## Longitudinal speed of sound, elastic constant C13, elastic constant C33 and Debye temperature of crystals that contain bismuth, calculated values

For this sheet I ran PET-OMAD-S calculations in UPET on 18 crystals that contain bismuth. The table gives the resulting longitudinal speed of sound, elastic constant C13, elastic constant C33 and Debye temperature.

| crystal | structure | longitudinal speed of sound (km/s) | C13 (GPa) | C33 (GPa) | elastic Debye temperature (K) |
|---|---|---|---|---|---|
| CdSnBiSb | R3m | 2.75 | 21.48 | 49 | 124.6 |
| AlGaBi2 | P4/mmm | 2.71 | 43.80 | 47 | 127.4 |
| B6Bi | R-3m | 7.03 | 38.55 | 314 | 643.2 |
| CsBiSe2 | R-3m | 2.89 | 23.99 | 55 | 163.7 |
| Bi2SeO2 | I4/mmm | 3.59 | 34.91 | 140 | 225.3 |
| Ca2Mg4Bi3P | P3m1 | 3.74 | 22.81 | 61 | 239.5 |
| Ga2BiP | I-42d | 3.87 | 42.78 | 79 | 245.1 |
| NaBi | P4/mmm | 2.69 | 15.39 | 43 | 161.7 |
| BeGeBi2 | P3m1 | 3.13 | 24.07 | 92 | 185.0 |
| Ti2TaBi | P4/mmm | 3.91 | 79.98 | 168 | 241.2 |
| ZnBi2S4 | I-42d | 3.83 | 44.57 | 74 | 215.2 |
| AgPtBi2 | P-3m1 | 2.97 | 58.61 | 124 | 160.8 |
| Bi4Se3 | R-3m | 2.70 | 32.46 | 47 | 150.4 |
| Cu3Au3Sn5Bi | P3m1 | 3.36 | 60.35 | 144 | 195.3 |
| NiBiO3 | R3c | 4.66 | 90.38 | 171 | 340.2 |
| K5Ca2Bi3 | I4/mmm | 2.78 | 9.78 | 26 | 155.7 |
| LuYBiAs | R3m | 3.37 | 51.24 | 89 | 201.9 |
| PbBi | P4/mmm | 2.33 | 46.42 | 59 | 98.0 |

I find the highest Debye temperature for B6Bi (643.2 K) and the lowest for PbBi (98.0 K). In most cases, the crystal with the higher longitudinal speed of sound also has the higher Debye temperature. The tendency does not hold for CdSnBiSb and NaBi: although the longitudinal speed of sound of CdSnBiSb (2.75 km/s) is higher than that of NaBi (2.69 km/s), the Debye temperature of CdSnBiSb (124.6 K) is lower than that of NaBi (161.7 K).